Listed below are the Fermi velocity and density of states near the Fermi level of 13 crystals of two elements. The values were calculated with Elk at the PBE level. Structural relaxation was performed separately, using PBEsol, before the properties were computed. The mean atomic mass column is determined by the formula of each crystal, not by the calculations.

```
crystal           mean Fermi velocity (×10⁵ m/s)  mean atomic mass (u)  DOS within 0.2 eV of the Fermi level (states/eV per atom)
TiPt (CsCl type)                           4.008                121.47                                                      1.380
CuRu (CsCl type)                           3.920                 82.31                                                      1.190
TiAl (R-3m)                                2.946                 37.42                                                      1.085
Zr2Zn (I4/mmm)                             3.311                 82.61                                                      1.082
TiP (rock salt)                            5.240                 39.42                                                      0.626
WAs (I4_1md)                               4.115                129.38                                                      0.624
YCu (CsCl type)                            5.868                 76.23                                                      0.582
InP (rock salt)                            7.268                 72.90                                                      0.521
CuPt (WC type)                             7.567                129.31                                                      0.410
LuS (rock salt)                            9.617                103.52                                                      0.404
NbC (rock salt)                            8.192                 52.46                                                      0.362
PtSi (CsCl type)                           9.737                111.58                                                      0.327
ZnTe (NiAs type)                           5.611                 96.49                                                      0.272
```

Crystals with a higher Fermi velocity tend to show a lower density of states near the Fermi level. This tendency is not followed by CuPt and ZnTe. Although the Fermi velocity of CuPt is higher (7.567 ×10⁵ m/s against 5.611 ×10⁵ m/s), its density of states near the Fermi level of 0.410 states/eV per atom is higher than the 0.272 states/eV per atom of ZnTe. When the crystals are divided according to whether they contain titanium, mean densities of states near the Fermi level of 1.030 states/eV per atom (for the 3 that do) and 0.577 states/eV per atom (for the others) are obtained.